**Density, formation energy and volume per atom for a set of crystals of space group Pnma**

For 14 crystals of space group Pnma, we collect here the density, formation energy and volume per atom as obtained from r2SCAN calculations carried out in VASP. The mean atomic mass simply reflects the formula of each crystal and is not a calculated result.

```
crystal  mean atomic mass (u)  density (g/cm³)  formation energy (eV/atom)  volume per atom (Å³)
LiZnF3                     26              4.2                     -2.8162                10.160
VCdO3                      42              6.6                     -2.1120                10.634
NaSbO3                     39              5.7                     -1.8085                11.277
Zr2CN                      52              6.9                     -1.3929                12.588
Y2O3                       45              5.9                     -3.8384                12.809
VSi                        40              5.1                     -0.4194                12.982
SrZrO3                     45              5.4                     -3.6449                13.930
RhGe                       88              9.6                     -0.5624                15.123
BaO2                       56              5.6                     -2.1176                16.649
AuAsS                     101              7.4                      0.0141                22.729
AgAsS                      72              5.1                     -0.1307                23.375
CuAsTe                     89              6.0                     -0.0764                24.738
BiSeCl                    108              6.1                     -0.7626                29.381
CsSnBr3                    98              4.4                     -1.4706                37.391
```

Crystals with a higher mean atomic mass tend to have a larger volume per atom as well. Not every pair follows this pattern. Although Zr2CN has a higher mean atomic mass than VSi, 52 u versus 40 u, its volume per atom of 12.588 Å³ is smaller than that of VSi, which is 12.982 Å³. AuAsS and CuAsTe form one more exception. The mean atomic mass is higher for AuAsS (101 u) than for CuAsTe (89 u), whereas the volume per atom of AuAsS is smaller, with 22.729 Å³ against 24.738 Å³ for CuAsTe. The largest volume per atom in the table belongs to CsSnBr3 (37.391 Å³), and the smallest to LiZnF3 (10.160 Å³).